The distance to the site's neighbours, change in volume per atom and substitution energy of arsenic-doped crystals

Here we collect calculated values of the distance to the site's neighbours, change in volume per atom and substitution energy for 10 arsenic-doped crystals. Every value comes from PET-OMat-S calculations run in UPET.

| crystal | crystal structure | defect | mean distance to neighbours (Å) | change in volume (%) | substitution energy (eV) |
|---|---|---|---|---|---|
| HfPN3 | Amm2 | As-doped, cell of 30 atoms | 1.8282 | 1.8 | 2.6 |
| PdPtSi | half-Heusler | As-doped, cell of 24 atoms | 2.5523 | 1.5 | 1.5 |
| LiPF6 | R-3 | As-doped, +3% biaxial strain in the (0001) plane, cell of 32 atoms | 1.7705 | 1.3 | 2.8 |
| MgCd5S6 | P3m1 | As-doped, cell of 36 atoms | 2.5828 | 1.0 | 2.0 |
| CdHg2Se2S | Cmc2_1 | As-doped, cell of 36 atoms | 2.5872 | 0.7 | 1.3 |
| Ge | diamond | As-doped, cell of 32 atoms | 2.5474 | 0.5 | 0.1 |
| Si14GeSn | P-42m | As-doped, cell of 32 atoms | 2.4575 | 0.4 | 0.3 |
| Hg3Te2Se | I-4m2 | As-doped, cell of 30 atoms | 2.6220 | −0.3 | 0.9 |
| Cd2TeSe | P-4m2 | As-doped, −2.4% biaxial strain in the (001) plane, cell of 32 atoms | 2.5932 | −0.8 | 1.1 |
| Si3Ge2Sn2C3 | P3m1 | As-doped, cell of 30 atoms | 2.0669 | −1.3 | 1.2 |

Of the crystals listed, As-doped HfPN3 has the largest change in volume per atom (1.8 %) and As-doped Si3Ge2Sn2C3 the smallest (−1.3 %). There is a tendency, rather than a strict rule, for a higher substitution energy to accompany a larger change in volume per atom. One case running against this is As-doped Si3Ge2Sn2C3, whose substitution energy (1.2 eV) exceeds that of As-doped Ge (0.1 eV) while its change in volume per atom (−1.3 %) is smaller than that of As-doped Ge (0.5 %). A further exception is As-doped Cd2TeSe, which has a higher substitution energy than As-doped Si14GeSn (1.1 eV compared with 0.3 eV) but a smaller change in volume per atom (−0.8 % compared with 0.4 %). The 3 crystals that contain selenium have a mean change in volume per atom of −0.1 %, the others a mean of 0.7 %. Defect energies are for neutral defects, with atoms exchanged with the pure elements.